# Mean nearest-neighbour distance and formation energy of crystals of two elements

The data set covers 10 crystals of two elements. For each of them the table gives the mean nearest-neighbour distance and formation energy, calculated with PBEsol+D3 in SIESTA.

```
crystal    structure  mean nearest-neighbour distance (Å)  formation energy (eV/atom)
CaF2          rutile                                2.226                       -4.19
Al2O3           C2/m                                1.790                       -3.12
Sn3N4         P6_3/m                                2.045                        0.11
CaF2            Pnma                                2.292                       -4.27
InN         wurtzite                                2.164                       -0.20
HgTe        wurtzite                                2.799                       -0.08
ZnO      zinc blende                                1.966                       -1.55
CdO         wurtzite                                2.186                       -1.09
InSe             R3m                                2.657                       -0.52
RbI        CsCl type                                3.772                       -1.95
```

Across this table, the mean nearest-neighbour distance shows no clear dependence on the formation energy. Of all the crystals here, RbI has the largest mean nearest-neighbour distance (3.772 Å) and Al2O3 the smallest mean nearest-neighbour distance (1.790 Å).